This table lists mean nearest-neighbour distance, surface energy and minimum direct gap for 14 films with (110) faces. All values were calculated with PBE in GPAW.

```
crystal      crystal structure    film  mean nearest-neighbour distance (Å)  surface energy (J/m²)  minimum direct gap (eV)
SiO2(110)                  I-4  12.5 Å                               1.6161                    1.6                     3.79
InN(110)           zinc blende   3.6 Å                               2.0661                    1.1                     1.18
AlAs(110)          zinc blende  12.2 Å                               2.4652                    0.7                     1.62
Li3As(110)               Fm-3m   6.5 Å                               2.5415                    0.7                     0.71
MgSe(110)            rock salt   7.8 Å                               2.5846                    0.6                     1.32
BaS(110)             rock salt   9.1 Å                               3.0429                    0.6                     2.26
SrTe(110)            rock salt   7.1 Å                               3.3043                    0.6                     0.99
BaSe(110)            rock salt   9.4 Å                               3.1751                    0.6                     2.08
HfSiO4(110)              F-43m   5.9 Å                               1.7015                    0.5                     4.53
Li2S(110)         antifluorite   8.1 Å                               2.4141                    0.5                     3.57
GaSb(110)          zinc blende   8.8 Å                               2.6763                    0.4                     0.86
ZnSe2(110)                Pa-3   6.7 Å                               2.4566                    0.3                     0.77
KCl(110)             CsCl type  13.6 Å                               3.2852                    0.2                     4.24
PbSe(110)            rock salt   4.4 Å                               2.8508                    0.2                     1.72
```

The mean nearest-neighbour distance does not follow the minimum direct gap in any clear way here. The minimum direct gap ranges from 0.71 eV for Li3As(110) to 4.53 eV for HfSiO4(110).